### Data memo: elastic constant C11, Poisson's ratio and shear modulus of crystals that contain hafnium

The table lists the elastic constant C11, Poisson's ratio and shear modulus of 17 crystals that contain hafnium, calculated with PET-OMat-S in UPET 0.3.1.

| crystal | structure | C11 (GPa) | Poisson's ratio | shear modulus (GPa) |
|---|---|---|---|---|
| Hf2TiCN2 | P-3m1 | 458.65 | 0.23 | 164 |
| Zr3Hf2CN4 | I4mm | 420.41 | 0.25 | 144 |
| HfWMo2N2 | P4mm | 428.32 | 0.29 | 136 |
| ZrHf2MoN4 | P3m1 | 377.54 | 0.29 | 120 |
| SrHfN2 | R-3m | 312.08 | 0.21 | 110 |
| ZrHf2N2 | R3m | 354.34 | 0.26 | 106 |
| HfTi3Al2C2 | P3m1 | 276.25 | 0.19 | 102 |
| HfMoN | P3m1 | 380.36 | 0.30 | 101 |
| HfSiS | P4/nmm | 269.83 | 0.21 | 93 |
| HfFe6Si6 | P6/mmm | 275.29 | 0.29 | 87 |
| HfNiO3 | R-3 | 293.51 | 0.30 | 75 |
| HfSi2C3 | P3m1 | 334.69 | 0.31 | 74 |
| HfSi5N8 | I-4 | 267.74 | 0.37 | 63 |
| ZrHf3 | P-6m2 | 171.92 | 0.28 | 53 |
| HfGaAu | half-Heusler | 169.91 | 0.32 | 49 |
| Zr3Hf | Cu3Au type | 112.96 | 0.33 | 32 |
| Hf3N4 | I-43d | 165.47 | 0.40 | 30 |

Crystals with a higher shear modulus mostly have a lower Poisson's ratio. Compare HfWMo2N2 and HfSiS. The shear modulus is 136 GPa for HfWMo2N2 and 93 GPa for HfSiS, and the Poisson's ratio is 0.29 for HfWMo2N2 and 0.21 for HfSiS. The crystal with the higher shear modulus thus has the higher Poisson's ratio, against the tendency. HfMoN also runs against the tendency. Its shear modulus is higher than that of ZrHf3 (101 GPa against 53 GPa), yet its Poisson's ratio is higher than that of ZrHf3 (0.30 against 0.28).

Some of these crystals exist only on paper, and calculations of this kind do not show which ones can be made.